Listed are 7 crystals that contain antimony and their effective electron mass and minimum direct gap. The calculations used LDA and were carried out in CP2K. Relaxation of the structures was done earlier, using PBE+D3(BJ). No calculation lies behind the mean atomic mass. It follows directly from the formula.

| crystal | electron mass (mₑ) | minimum direct gap (eV) | mean atomic mass (u) |
|---|---|---|---|
| Bi2Sb2Te3S3 (Cm) | 0.2 | 0.375 | 114.0 |
| Sb2Te3 (Pnma) | 0.2 | 0.362 | 125.3 |
| SbSI (Pnma) | 0.3 | 1.514 | 93.6 |
| BiSbTe2S (R3m) | 0.3 | 0.533 | 123.6 |
| AgSbH4O4 (P2/m) | 0.5 | 0.931 | 29.8 |
| Sb2S3 (Pnma) | 0.5 | 1.087 | 67.9 |
| SbPN2Cl4 (Cm) | 1.3 | 2.340 | 40.3 |

The minimum direct gap ranges from 0.362 eV for Sb2Te3 to 2.340 eV for SbPN2Cl4. Where the effective electron mass is larger, the minimum direct gap is mostly larger too. AgSbH4O4 and SbSI go against this. Although AgSbH4O4 has the larger effective electron mass of the two (0.5 mₑ and 0.3 mₑ), its minimum direct gap of 0.931 eV is smaller than the 1.514 eV of SbSI. Of the crystals listed, 3 contain tellurium. Their mean minimum direct gap is 0.423 eV, while the remaining crystals average 1.468 eV.